For 11 crystals of three elements, the table shows the minimum direct gaps. These were obtained from HSE06 calculations in the unnamed plane-wave code. The geometry of each crystal was relaxed beforehand, using PBEsol. The mean atomic mass follows directly from the formula. No calculation is needed for it.

| crystal | structure | mean atomic mass (u) | minimum direct gap (eV) |
|---|---|---|---|
| Ca3SnO | Pm-3m | 51 | 0.35 |
| B2SbN3 | C2/m | 31 | 1.20 |
| Mg6SnO7 | R-3m | 27 | 1.37 |
| KTlTe | Pnma | 124 | 1.42 |
| Li3Ag5O4 | C2/m | 52 | 1.94 |
| CeSO | half-Heusler | 63 | 2.48 |
| MgZnO2 | Cmmm | 30 | 3.75 |
| BaHgO2 | R-3m | 92 | 3.93 |
| YScO3 | R-3c | 36 | 4.97 |
| B3BiO6 | C2 | 34 | 5.72 |
| RbZnF3 | cubic perovskite | 42 | 7.70 |

Knowing the minimum direct gap of a crystal here says little about its mean atomic mass.